Films with (11-20) faces, calculated surface energy and mean nearest-neighbour distance

The table lists the surface energy and mean nearest-neighbour distance of 9 films with (11-20) faces, calculated with MACE-MPA-0 in MACE.

| crystal | crystal structure | film | surface energy (J/m²) | mean nearest-neighbour distance (Å) |
|---|---|---|---|---|
| TiAlN2(11-20) | R-3m | 8.7 Å | 2.208 | 1.995 |
| WSiN2(11-20) | P3m1 | 7.2 Å | 1.797 | 1.823 |
| AlGa2N3(11-20) | P3m1 | 4.7 Å | 1.785 | 1.854 |
| NbVN2(11-20) | P3m1 | 4.6 Å | 1.277 | 1.877 |
| TaSi3Ge2C2(11-20) | P3m1 | 6.7 Å | 0.921 | 2.024 |
| AlGaPN(11-20) | R3m | 5.3 Å | 0.729 | 1.977 |
| AlBSbAs(11-20) | R3m | 7.8 Å | 0.554 | 2.193 |
| MgAu2Sn2Pb(11-20) | R3m | 9.2 Å | 0.516 | 2.815 |
| Zn2SeS(11-20) | R3m | 7.9 Å | 0.345 | 2.343 |

The mean nearest-neighbour distance tends to be smaller where the surface energy is higher. This does not hold for TiAlN2(11-20) and AlGa2N3(11-20). The surface energy of TiAlN2(11-20), 2.208 J/m², exceeds the 1.785 J/m² of AlGa2N3(11-20), but the mean nearest-neighbour distance of TiAlN2(11-20) is larger: 1.995 Å against 1.854 Å. Mean surface energy: 1.559 J/m² for the 5 crystals that contain nitrogen, 0.584 J/m² for the rest. Of all entries, TiAlN2(11-20) has the highest surface energy and Zn2SeS(11-20) the lowest: 2.208 J/m² and 0.345 J/m².